In this exercise we examine 14 films with (11-20) faces. The table reports their surface energy and minimum direct gap, each calculated with PBEsol as implemented in VASP.

| crystal | crystal structure | film | surface energy (J/m²) | minimum direct gap (eV) |
|---|---|---|---|---|
| Zn2SeS(11-20) | P3m1 | 3.9 Å | 0.34 | 2.965 |
| SrCa4S5(11-20) | R-3m | 4.0 Å | 0.81 | 2.877 |
| AlB2N3(11-20) | P3m1 | 5.5 Å | 0.78 | 2.741 |
| AlGa2N3(11-20) | P3m1 | 6.3 Å | 2.08 | 1.984 |
| Zn3TeSeS(11-20) | P3m1 | 8.1 Å | 0.30 | 1.867 |
| Cs2PtC2(11-20) | P-3m1 | 5.6 Å | 0.19 | 1.173 |
| CdHgS2(11-20) | R3m | 8.3 Å | 0.32 | 1.134 |
| GaInN2(11-20) | R3m | 6.7 Å | 1.43 | 1.051 |
| Cd2Pb3Te2S3(11-20) | R3m | 8.4 Å | 0.28 | 1.038 |
| CdSiN2(11-20) | R3m | 4.7 Å | 0.90 | 0.935 |
| MgSiAs2(11-20) | P3m1 | 8.0 Å | 0.33 | 0.754 |
| AlIn2AsP2(11-20) | P3m1 | 6.1 Å | 0.71 | 0.661 |
| SrCuSb(11-20) | P6_3/mmc | 6.7 Å | 0.92 | 0.299 |
| CaCd2As2(11-20) | P-3m1 | 6.6 Å | 0.76 | 0.198 |

The surface energy is highest for AlGa2N3(11-20), which reaches 2.08 J/m², and lowest for Cs2PtC2(11-20), which has 0.19 J/m². No consistent connection between the surface energy and the minimum direct gap can be discerned in these data.